The table below lists the volume per atom, effective hole mass and effective electron mass of 10 crystals of space group R3m, as they were calculated with r2SCAN+rVV10 in VASP 6.6.1.

```
crystal    volume per atom (Å³)  hole mass (mₑ)  electron mass (mₑ)
GaBAsP                   16.836             0.2               0.305
NaCNO                    13.376             2.2               0.619
HfSi4GeN8                 9.410             0.6               0.339
GaInSe3                  25.503             0.7               0.123
GeBiSbTe4                31.942             0.1               0.109
HgPbS2                   26.679             0.8               0.263
Al2SeS                   23.338             0.6               0.496
BiSbTe2S                 30.921             0.2               0.103
MoS2                     18.008             0.7               0.662
In2TeSe                  32.582             0.2               0.090
```

Where the volume per atom was larger, the effective electron mass was mostly smaller. One exception was MoS2: its volume per atom was larger than that of HfSi4GeN8 (18.008 Å³ against 9.410 Å³), yet its effective electron mass, 0.662 mₑ, was larger than the 0.339 mₑ of HfSi4GeN8. The values of the volume per atom spanned the range between HfSi4GeN8, with 9.410 Å³, and In2TeSe, with 32.582 Å³. The mean volume per atom was 31.815 Å³ for the 3 crystals that contain tellurium and 19.021 Å³ for the others.